**Shear modulus and minimum optical phonon frequency of crystals of space group I-4m2**

Below are the calculated shear modulus and minimum optical phonon frequency of 13 crystals of space group I-4m2. The calculations used SevenNet-0 as implemented in SevenNet 0.13.0.

| crystal | shear modulus (GPa) | min. optical phonon at Γ (cm⁻¹) |
|---|---|---|
| CsKBrNO8 | 6.2 | 25.4 |
| TiAl2Ir | 14.7 | 112.4 |
| Al2Ga3Sb2As3 | 20.2 | 45.0 |
| Sc2GeTe4 | 20.2 | 17.0 |
| In2CuPSe2 | 21.0 | 48.5 |
| Ga2CuPSe2 | 23.0 | 59.0 |
| Al2CuPSe2 | 24.1 | 64.9 |
| Ga5SbP4 | 25.0 | 48.1 |
| Be4CdS5 | 31.6 | 55.3 |
| Al5AsP4 | 32.8 | 82.6 |
| CaMnIrP2 | 48.8 | 109.8 |
| ZrHfC2O8 | 75.2 | 142.9 |
| HfSiGeSnO8 | 83.3 | 122.3 |

In most pairs of crystals, the one with the higher shear modulus also has the higher minimum optical phonon frequency. The comparison of Ga5SbP4 with TiAl2Ir runs against the tendency: the shear modulus of Ga5SbP4 is higher (25.0 GPa against 14.7 GPa), whereas its minimum optical phonon frequency is lower (48.1 cm⁻¹ against 112.4 cm⁻¹).